The following values of shear modulus and lattice parameter c were computed for 11 crystals with the wurtzite structure. All calculations were performed with MACE-MPA-0 in MACE 0.3.16.

| crystal | shear modulus (GPa) | c (Å) |
|---|---|---|
| CdTe | 11.7 | 7.70 |
| InSb | 17.9 | 7.61 |
| CdSe | 13.1 | 7.19 |
| SiSn | 26.7 | 6.96 |
| CdS | 14.7 | 6.88 |
| WN | 82.0 | 6.77 |
| SnC | 49.3 | 5.92 |
| CdO | 18.3 | 5.80 |
| BAs | 81.9 | 5.64 |
| GeC | 109.0 | 5.39 |
| SiC | 161.7 | 5.08 |

Of the crystals listed, CdTe has the largest lattice parameter c (7.70 Å), while SiC has the smallest lattice parameter c (5.08 Å). As a rule, though not without exceptions, the shear modulus is lower for those crystals whose lattice parameter c is larger.

If WN is compared with CdO, the tendency is seen to be reversed. The lattice parameter c of WN (6.77 Å) is larger than that of CdO (5.80 Å), whereas its shear modulus (82.0 GPa) is higher than that of CdO (18.3 GPa). The series SiC 5.08 Å, GeC 5.39 Å, SnC 5.92 Å may be considered. A single element is replaced by the next one down its group each time, and the lattice parameter c is found to increase at every step.